# A table of density of states near the Fermi level, mean nearest-neighbour distance and formation energy for crystals of space group P2/m

Here we look at 13 crystals of space group P2/m. Their density of states near the Fermi level, mean nearest-neighbour distance and formation energy, given in the table, come from calculations with PBE carried out in VASP.

```
crystal	DOS within 0.2 eV of the Fermi level (states/eV per atom)	mean nearest-neighbour distance (Å)	formation energy (eV/atom)
ZnGaAgAs2	0.34	2.6879	0.1124
WMoN	0.57	2.1567	-0.1791
NbMoTe2Se2	0.47	2.6422	-0.4612
Li2ScTaSe4	0.42	2.6723	-1.2001
Co3NiTe4	0.92	2.6142	-0.0867
Au3Pd2Pt2Rh	1.24	2.7917	0.0229
Ti3Al2Cu	1.02	2.7132	-0.2907
Cu5Pt	0.32	2.5564	-0.0754
Hf2TiTaN4	0.39	2.2073	-1.5356
Al5Cu	0.38	2.7301	-0.0312
Ag3Pt	0.34	2.8079	0.0377
WMo7	0.64	2.7386	-0.0023
Cr2CuS4	0.54	2.3892	-0.5289
```

The mean nearest-neighbour distance and the formation energy tend to rise together: where the mean nearest-neighbour distance is larger, the formation energy is usually higher too. Li2ScTaSe4 and WMoN go against this tendency. Li2ScTaSe4 has the larger mean nearest-neighbour distance (2.6723 Å against 2.1567 Å), yet its formation energy is lower: -1.2001 eV/atom against -0.1791 eV/atom. Compare ZnGaAgAs2 and Li2ScTaSe4. Their mean nearest-neighbour distance is almost equal (2.6879 Å and 2.6723 Å), while the formation energy is 0.1124 eV/atom for the first and -1.2001 eV/atom for the second.